# A table of change in volume per atom, maximum gap near the Fermi level, substitution energy and distance to the site's neighbours for point defects in crystals that contain zinc

Here we present change in volume per atom, maximum gap near the Fermi level, substitution energy and distance to the site's neighbours for 14 point defects in crystals that contain zinc, all calculated with PBEsol in the unnamed code.

| crystal | crystal structure | defect | change in volume (%) | max. gap near the Fermi level (eV) | substitution energy (eV) | mean distance to neighbours (Å) |
|---|---|---|---|---|---|---|
| Mg3ZnO4 | R-3m | F-doped, cell of 32 atoms | 2.56 | 2.646 | 1.4 | 2.2394 |
| Mg3Zn2CdO6 | P31m | Li-doped, cell of 36 atoms | -0.88 | 1.633 | 0.9 | 1.9638 |
| TiZnO3 | R-3 | Ag-doped, cell of 40 atoms | 1.60 | 2.141 | 3.7 | 2.2226 |
| ZnCd2Te3 | Imm2 | Sb-doped, cell of 30 atoms | 2.67 | 0.951 | 2.4 | 2.9815 |
| Zn2GaCuS4 | I-42m | Ag-doped, cell of 32 atoms | 0.94 | 1.233 | 1.9 | 2.4403 |
| Zn5Te4Se | R3m | Hg-doped, cell of 40 atoms | 1.14 | 0.547 | 0.7 | 2.7581 |
| MgZn2O3 | I-4m2 | Al-doped, −2.4% biaxial strain in the (001) plane, cell of 30 atoms | -0.12 | 1.270 | -0.4 | 1.7907 |
| ZnTe | wurtzite | Fe-doped, cell of 36 atoms | -0.25 | 0.441 | 1.7 | 2.5796 |
| ZnS | zinc blende | Cr-doped, cell of 32 atoms | 0.29 | 0.855 | 1.8 | 2.3429 |
| Cu2ZnSnS4 | I-42m | Hf-doped, cell of 32 atoms | -0.30 | 0.255 | -2.5 | 2.4034 |
| ZnAg2GeSe4 | I-4 | B-doped, cell of 40 atoms | -2.87 | 0.253 | 1.0 | 2.0762 |
| ZnSe | wurtzite | Ge-doped, cell of 36 atoms | 1.87 | 0.669 | 1.9 | 2.6604 |
| Zn2PN3 | Cmc2_1 | Sb-doped, cell of 36 atoms | 6.55 | 1.298 | 5.7 | 2.3059 |
| Zn3CdSO3 | Pm | Ga-doped, +1.5% biaxial strain in the (001) plane, cell of 32 atoms | -1.55 | 0.203 | -0.8 | 2.0170 |

In this set, the change in volume per atom spans -2.87 % (B-doped ZnAg2GeSe4) to 6.55 % (Sb-doped Zn2PN3). The change in volume per atom and the substitution energy broadly rise together: where the change in volume per atom is larger, the substitution energy is mostly higher. Hg-doped Zn5Te4Se and Fe-doped ZnTe go against this trend: Hg-doped Zn5Te4Se has the larger change in volume per atom of the two (1.14 % against -0.25 %), yet its substitution energy is lower (0.7 eV against 1.7 eV).

All defects are treated as neutral, with energies given for exchange of atoms with the pure elements.